For 13 crystals that contain platinum, the table gives the Poisson's ratio, longitudinal speed of sound and bulk modulus as calculated with MACE-MPA-0 in MACE 0.3.16. The formula gives the mean atomic mass, so no calculation enters it.

| crystal | structure | mean atomic mass (u) | Poisson's ratio | longitudinal speed of sound (km/s) | bulk modulus (GPa) |
|---|---|---|---|---|---|
| CoNiPtSi6 | I4mm | 53.47 | 0.3930 | 5.8 | 160 |
| Al3CoNiPt | C2/m | 65.61 | 0.3713 | 5.4 | 182 |
| MnNi9PtRu | P4mm | 73.28 | 0.2999 | 5.7 | 204 |
| MnFeNi5Pt | P4/mmm | 74.92 | 0.2818 | 5.6 | 196 |
| Fe3Ni2Pt | Cmmm | 80.00 | 0.3163 | 5.1 | 180 |
| Al3Pd2Pt2Ge | P1 | 94.57 | 0.3392 | 4.6 | 150 |
| NbPt4MoSi6 | Pm | 94.81 | 0.3002 | 5.3 | 184 |
| Al6Pt5Ru | C2/m | 103.20 | 0.3555 | 4.7 | 188 |
| FeNi4Pt3 | I4/mmm | 109.48 | 0.3238 | 5.0 | 224 |
| HfPt7Si8 | Pm | 110.55 | 0.3594 | 4.5 | 171 |
| PdPtGe2 | Pmc2_1 | 111.69 | 0.3515 | 4.1 | 128 |
| Pt4SbAs7 | R3 | 118.88 | 0.2891 | 4.5 | 129 |
| Ni3Pt5 | Cmm2 | 143.93 | 0.3635 | 4.4 | 230 |

Crystals with a higher mean atomic mass mostly have a lower longitudinal speed of sound. The tendency does not hold for FeNi4Pt3 and Al3Pd2Pt2Ge. With 109.48 u against 94.57 u, FeNi4Pt3 has the higher mean atomic mass, yet its longitudinal speed of sound (5.0 km/s) is higher than that of Al3Pd2Pt2Ge (4.6 km/s). For the 7 crystals that contain nickel, the mean longitudinal speed of sound is 5.3 km/s. For all others it is 4.6 km/s.